**Table of elastic constant C11, elastic constant C12, mean nearest-neighbour distance and density for crystals with the fcc structure**

We calculate the elastic constant C11, elastic constant C12, mean nearest-neighbour distance and density of 19 crystals with the fcc structure with MACE-MPA-0, using MACE, and collect the results in the table below.

| crystal | C11 (GPa) | C12 (GPa) | mean nearest-neighbour distance (Å) | density (g/cm³) |
|---|---|---|---|---|
| Sb | 56.57 | 71.8 | 3.373 | 7.45 |
| Sn | 53.73 | 49.2 | 3.387 | 7.17 |
| Sc | 65.41 | 41.0 | 3.270 | 3.02 |
| Cu | 157.61 | 117.4 | 2.574 | 8.75 |
| Li | 13.29 | 12.7 | 3.047 | 0.58 |
| Zr | 91.10 | 78.9 | 3.207 | 6.50 |
| Ac | 54.48 | 21.5 | 3.997 | 8.35 |
| In | 31.07 | 28.1 | 3.376 | 7.01 |
| Ti | 122.45 | 128.2 | 2.908 | 4.57 |
| Ni | 290.08 | 179.1 | 2.490 | 8.93 |
| Ir | 706.20 | 317.5 | 2.727 | 22.26 |
| Zn | 93.47 | 47.2 | 2.770 | 7.22 |
| Fe | 113.70 | 38.2 | 2.442 | 9.01 |
| Cd | 49.30 | 26.0 | 3.175 | 8.25 |
| Rh | 441.06 | 225.9 | 2.715 | 12.08 |
| Ca | 17.83 | 15.4 | 3.921 | 1.56 |
| Al | 115.04 | 65.0 | 2.856 | 2.72 |
| Pd | 170.67 | 125.5 | 2.800 | 11.39 |
| Ga | 48.15 | 49.9 | 2.984 | 6.16 |

The density ranges from 0.58 g/cm³ for Li up to 22.26 g/cm³ for Ir. You can see a tendency for the density to be higher where the elastic constant C11 is higher. Al does not fit this tendency: its elastic constant C11 is higher than that of Cd (115.04 GPa against 49.30 GPa), yet its density is lower, 2.72 g/cm³ against 8.25 g/cm³.